### Crystals of four elements: band gaps

We calculated the band gaps of 9 crystals of four elements. The method was DD-RSH-CAM, and the program was VASP. The crystal structures were relaxed beforehand with r2SCAN. The mean atomic mass is given for reference. It is obtained from the formula, not from the calculations.

```
crystal,structure,band gap (eV),mean atomic mass (u)
Zn2AlAgSe4,I-42m,2.74,73
MgSnAsP,I2_12_12_1,1.67,62
MgPbAsP,I2_12_12_1,0.64,84
Zn3CdSeS3,P3m1,3.08,60
Al3CuAs2S2,P-4m2,2.57,45
MgGeAsP,I2_12_12_1,1.99,51
MgSiAsP,I2_12_12_1,2.01,40
Al3Ga3Sb5As,P3m1,0.59,81
YScC3N6,Cm,4.04,23
```

Mean atomic mass and band gap tend to move in opposite directions. Where the mean atomic mass is higher, the band gap is usually smaller. The trend does not hold for Zn2AlAgSe4 and MgGeAsP. Zn2AlAgSe4 has a higher mean atomic mass than MgGeAsP (73 u and 51 u). Its band gap of 2.74 eV is still larger than the 1.99 eV of MgGeAsP. Zn3CdSeS3 and MgSiAsP likewise depart from the tendency. Of the two, Zn3CdSeS3 has the higher mean atomic mass (60 u against 40 u). Its band gap (3.08 eV) is still larger than that of MgSiAsP (2.01 eV). Splitting the table helps here. The 6 crystals that contain arsenic average 1.58 eV in band gap, and the rest average 3.29 eV.